Here we have calculated the band gaps for 6 crystals that contain germanium, using LDA as the method and ABINIT as the program, and collected the results in a table. For these calculations we started from crystal structures that had been relaxed with PBE+D3(BJ). The mean atomic mass is listed only for comparison, since it can be found from the formula without any calculation.

\begin{tabular}{lrrr}
\hline
crystal & structure & mean atomic mass (u) & band gap (eV) \\
\hline
ZnGeN2 & P-6m2 & 41.5 & 0.0 \\
GeSeS & P3m1 & 61.2 & 0.0 \\
GeSnSeS3 & P3m1 & 61.1 & 0.0 \\
GeS2 & P4\_2/nmc & 45.6 & 0.8 \\
Ge2CO2 & I-4m2 & 37.9 & 1.4 \\
SiGeN2 & R3m & 32.2 & 1.7 \\
\hline
\end{tabular}

In most cases, the crystal with the larger band gap of a pair is also the one whose mean atomic mass is lower, so one property tends to fall as the other rises. We should not expect the rule to hold for every pair. For GeS2 and ZnGeN2, the band gap values are 0.8 eV and 0.0 eV, so GeS2 has the larger one, but the mean atomic mass values are 45.6 u and 41.5 u, and the mean atomic mass of GeS2 is higher.